The table lists the effective hole mass and minimum direct gap of 9 crystals of space group Cm, which we calculate with LDA in VASP. The column of mean atomic masses needs no calculation, since the formula fixes it.

| crystal | mean atomic mass (u) | hole mass (mₑ) | minimum direct gap (eV) |
|---|---|---|---|
| ZnPb2SeS2 | 103.81 | 0.413 | 1.0 |
| Zn7Te5SeS | 86.19 | 0.196 | 1.0 |
| Zn4TeSe3 | 78.25 | 0.232 | 0.8 |
| Zn6Te3SeS2 | 76.51 | 0.264 | 1.0 |
| Ti2SnPb3O9 | 65.34 | 0.576 | 2.5 |
| LiAsSe2 | 59.95 | 0.270 | 0.5 |
| AlGa5AsP5 | 50.45 | 0.224 | 0.9 |
| ZrSiC2 | 35.83 | 0.767 | 0.6 |
| TiZnMoO6 | 33.91 | 2.060 | 2.1 |

In this table, effective hole mass and minimum direct gap show no clear relation. We split the table into the 5 crystals that contain selenium and the others. The mean minimum direct gap is 0.9 eV for the first group and 1.5 eV for the second. Ti2SnPb3O9 has the largest minimum direct gap in the table, 2.5 eV, and LiAsSe2 has the smallest minimum direct gap, 0.5 eV.